**Crystals that contain lanthanum: formation energy, band gap and mean nearest-neighbour distance**

Using SIESTA 5.4.2 with PW91, we computed the formation energy, band gap and mean nearest-neighbour distance of 19 crystals that contain lanthanum. The results are listed in the table.

| crystal | structure | formation energy (eV/atom) | band gap (eV) | mean nearest-neighbour distance (Å) |
|---|---|---|---|---|
| Ba2LaTaO6 | R-3 | -3.34 | 3.6 | 2.20 |
| La4Hf3TiO14 | R-3m | -3.59 | 3.3 | 2.13 |
| Sr2LaTaO6 | P4/mmm | -2.88 | 0.0 | 2.27 |
| LaScO3 | I4/mcm | -3.71 | 3.3 | 2.16 |
| LaS | rock salt | -2.27 | 0.0 | 2.95 |
| LaAl2 | cubic Laves | -0.49 | 0.0 | 3.05 |
| La2Ti2O7 | Fd-3m | -3.40 | 2.8 | 2.08 |
| La2Hf2O7 | Fd-3m | -3.66 | 4.3 | 2.17 |
| LaTaSn2O6 | R-3 | -2.45 | 2.3 | 2.14 |
| Li3LaAg4 | Im-3m | -0.07 | 0.0 | 2.98 |
| SrLaFeO4 | Cmcm | -2.69 | 0.0 | 2.15 |
| Ba2LaTi3O8 | P4/mmm | -3.19 | 0.0 | 2.15 |
| LaTaPb2O6 | R-3 | -2.49 | 2.7 | 2.18 |
| LaAlBi2O6 | R3 | -2.13 | 2.7 | 2.11 |
| La12Mg2InPb | P1 | -0.15 | 0.0 | 3.44 |
| La2GaAgAu4 | R-3m | -0.57 | 0.0 | 2.93 |
| KLaHf2O6 | P4/mmm | -3.37 | 3.4 | 2.23 |
| LiLa3Ag4 | Im-3m | -0.13 | 0.0 | 3.21 |
| La4HfTi3O14 | R-3m | -3.46 | 3.0 | 2.09 |

When the crystals were compared, those with a higher formation energy mostly had a smaller band gap. An exception to this was LaAlBi2O6: its formation energy (-2.13 eV/atom) was higher than that of Ba2LaTi3O8 (-3.19 eV/atom), but its band gap (2.7 eV) was larger than that of Ba2LaTi3O8 (0.0 eV). Another exception was Ba2LaTaO6 compared with La4HfTi3O14. With -3.34 eV/atom, Ba2LaTaO6 had the higher formation energy (against -3.46 eV/atom for La4HfTi3O14), yet we obtained a larger band gap for Ba2LaTaO6, 3.6 eV against 3.0 eV. Of all the crystals in the table, Li3LaAg4 had the highest formation energy (-0.07 eV/atom), and LaScO3 had the lowest formation energy (-3.71 eV/atom). The mean formation energy was -3.10 eV/atom for the 13 crystals that contain oxygen and -0.61 eV/atom for the remaining ones.